# Calculated density of states near the Fermi level, net spin moment per atom and work function for a set of films that contain barium

We report the density of states near the Fermi level, net spin moment per atom and work function of 16 films that contain barium. All values were obtained from PBEsol calculations performed with the unnamed plane-wave code.

```
crystal              crystal structure                     film  DOS within 0.2 eV of the Fermi level (states/eV per atom)  net moment per atom (μB)  work function (eV)
Ba2TiMnSe5S(10-10)                   –   12 Å, S at the surface                                                       0.27                     0.281               4.041
Ba2TiMnSe6(10-10)                    –  12 Å, Se at the surface                                                       0.30                     0.281               4.079
Ba3IrO6(010)                         –   12 Å, O at the surface                                                       0.32                     0.281               3.624
BaSrVO4(001)                         –  13 Å, Ba at the surface                                                       0.32                     0.112               1.107
Ba3Ni3Cl4F14(11-20)                  –  11 Å, Cl at the surface                                                       0.32                     0.117               5.908
Ba2CoAg2Se2O2(100)              I4/mmm                    6.0 Å                                                       0.34                     0.286               3.597
Ba3IrSeO5(010)                       –  12 Å, Se at the surface                                                       0.38                     0.200               4.045
Ba3IrSO5(010)                        –   12 Å, S at the surface                                                       0.39                     0.200               3.928
Ba3Ni3Br4F14(11-20)                  –  11 Å, Br at the surface                                                       0.51                     0.217               4.798
Ba3Mn6Sb2P4(101)                     –  11 Å, Sb at the surface                                                       0.68                     0.698               4.323
BaMn2P2(101)                         –   11 Å, P at the surface                                                       0.69                     0.738               3.961
Ba3Mn6As2P4(101)                     –  11 Å, As at the surface                                                       0.71                     0.730               4.076
BaCr2As2(101)                   I4/mmm                   11.4 Å                                                       0.84                     0.890               4.085
Ba2CoPdAs2(11-20)                    –   9 Å, Co at the surface                                                       0.88                     0.372               3.140
BaFe2As2(100)                   I4/mmm                    5.9 Å                                                       0.96                     0.709               3.199
Ba2Sr6Eu(10-11)                      –  10 Å, Eu at the surface                                                       1.46                     0.830               2.518
```

A higher density of states near the Fermi level is, for the most part, accompanied by a larger net spin moment per atom. A counterexample is given by Ba3IrSeO5(010) and Ba2TiMnSe5S(10-10). With a density of states near the Fermi level of 0.38 states/eV per atom, Ba3IrSeO5(010) exceeds Ba2TiMnSe5S(10-10) (0.27 states/eV per atom) in this respect, but its net spin moment per atom, 0.200 μB, is smaller than the 0.281 μB found for Ba2TiMnSe5S(10-10).